**Table of crystals that contain calcium with computed bulk modulus and elastic constant C11**

For 12 crystals that contain calcium, we calculated bulk modulus and elastic constant C11 with MACE-MPA-0 as implemented in MACE, and the results are collected below.

| crystal | bulk modulus (GPa) | C11 (GPa) |
|---|---|---|
| CaTa3Pb2O9 (P4/mmm) | 179.8 | 317.89 |
| CaSnO3 (cubic perovskite) | 150.0 | 288.89 |
| SrCaSn2O6 (P4/mmm) | 145.7 | 279.71 |
| CaZrSeO2 (P4/mmm) | 98.0 | 250.30 |
| CaSnO3 (R-3) | 122.1 | 229.80 |
| CaAg4As2 (R-3m) | 57.5 | 112.64 |
| Ca3CO (Pm-3m) | 44.6 | 101.88 |
| Ca3BiN (Pm-3m) | 51.5 | 96.74 |
| CaMg4Ta (P-6m2) | 36.9 | 75.32 |
| CaMg4Sc (F-43m) | 36.3 | 61.70 |
| BaCa2PbS (P4/mmm) | 26.3 | 60.88 |
| CaPCN (R3m) | 42.0 | 50.92 |

The elastic constant C11 and the bulk modulus tend to go up together: where the elastic constant C11 is higher, the bulk modulus is mostly higher as well. The tendency does not hold for CaMg4Sc and CaPCN. The elastic constant C11 is 61.70 GPa for CaMg4Sc and 50.92 GPa for CaPCN, while the bulk modulus is 36.3 GPa and 42.0 GPa respectively, so the bulk modulus of CaMg4Sc is lower. The highest bulk modulus in the table belongs to CaTa3Pb2O9 (179.8 GPa), the lowest to BaCa2PbS (26.3 GPa).